**Crystals that contain nitrogen: Poisson's ratio, transverse speed of sound, elastic constant C12 and elastic constant C44**

The data set covers 7 crystals that contain nitrogen. Their Poisson's ratio, transverse speed of sound, elastic constant C12 and elastic constant C44 are computed values, from PBE calculations run in VASP.

```
crystal         Poisson's ratio  transverse speed of sound (km/s)  C12 (GPa)  C44 (GPa)
YScN2 (P4/nmm)           0.1955                             5.057         76        135
Ga4P3N (P-43m)           0.2391                             3.591         62         71
AlGa2N3 (P3m1)           0.2483                             4.620        106         93
Al4P3N (P-43m)           0.2605                             4.733         73         72
MgSnN2 (I-42d)           0.2874                             3.471         95         94
In4P3N (P-43m)           0.2959                             2.555         54         42
TaN (wurtzite)           0.3705                             2.391        170         52
```

- TaN has the highest Poisson's ratio of all entries, at 0.3705. At the other end is YScN2, with 0.1955.
- As a rule, though not without exception, a higher Poisson's ratio is accompanied by a lower transverse speed of sound in this set.
- One counter-example is Al4P3N, whose Poisson's ratio of 0.2605 is higher than the 0.2391 of Ga4P3N. Even so, its transverse speed of sound is higher, at 4.733 km/s compared with 3.591 km/s.